**Results for cadmium vacancies in crystals that contain tellurium, outward shift of the neighbours and maximum shift of a host atom**

The table below lists outward shift of the neighbours and maximum shift of a host atom for 12 cadmium vacancies in crystals that contain tellurium, all calculated with PBE in the unnamed plane-wave code.

| crystal | crystal structure | defect | mean outward shift of neighbours (Å) | max. shift of a host atom (Å) |
|---|---|---|---|---|
| Zn4Cd2Te3S3 | Cm | Cd vacancy (next to 2 S and 2 Te), cell of 35 atoms | −0.371 | 1.0 |
| MgCd4Te4S | Cm | Cd vacancy (site 4 of 4), cell of 29 atoms | −0.254 | 0.3 |
| Zn2CdTe3 | P3m1 | Cd vacancy, cell of 23 atoms | −0.251 | 0.3 |
| Cd2Hg2Te3Se | R3m | Cd vacancy (next to 4 Te), cell of 31 atoms | −0.237 | 0.3 |
| Zn4Cd4Te7S | Cm | Cd vacancy (site 3 of 4), cell of 31 atoms | −0.200 | 0.7 |
| CdTe | wurtzite | Cd vacancy, cell of 35 atoms | −0.199 | 0.2 |
| MgCd3HgTe5 | Imm2 | Cd vacancy (site 2 of 3), cell of 29 atoms | −0.171 | 0.2 |
| Mg2ZnCd4HgTe8 | Imm2 | Cd vacancy, cell of 31 atoms | −0.171 | 0.3 |
| Be3CdTe2S2 | R3m | Cd vacancy, cell of 31 atoms | −0.162 | 0.2 |
| Cd3Te2Se | P3m1 | Cd vacancy (next to 3 Se and 1 Te), cell of 23 atoms | −0.090 | 0.2 |
| Cd6TeSe2S3 | Cm | Cd vacancy (site 6 of 6), cell of 35 atoms | −0.050 | 0.2 |
| CdPbTe2 | R-3m | Cd vacancy, cell of 27 atoms | 0.091 | 0.1 |

For the Cd vacancy in Zn4Cd2Te3S3 the outward shift of the neighbours is −0.371 Å, the smallest in the set, whereas the Cd vacancy in CdPbTe2 reaches 0.091 Å, the largest. In general, a larger outward shift of the neighbours goes with a smaller maximum shift of a host atom in this table. Against the tendency, the Cd vacancy in Zn4Cd4Te7S and the Cd vacancy in MgCd4Te4S stand the other way round in maximum shift of a host atom: the Cd vacancy in Zn4Cd4Te7S has the larger outward shift of the neighbours (−0.200 Å vs. −0.254 Å), but a maximum shift of a host atom of 0.7 Å, which is larger than 0.3 Å. With outward shift of the neighbours values of −0.200 Å and −0.199 Å, the Cd vacancy in Zn4Cd4Te7S and the Cd vacancy in CdTe are nearly matched, whereas their maximum shift of a host atom comes out at 0.7 Å and 0.2 Å.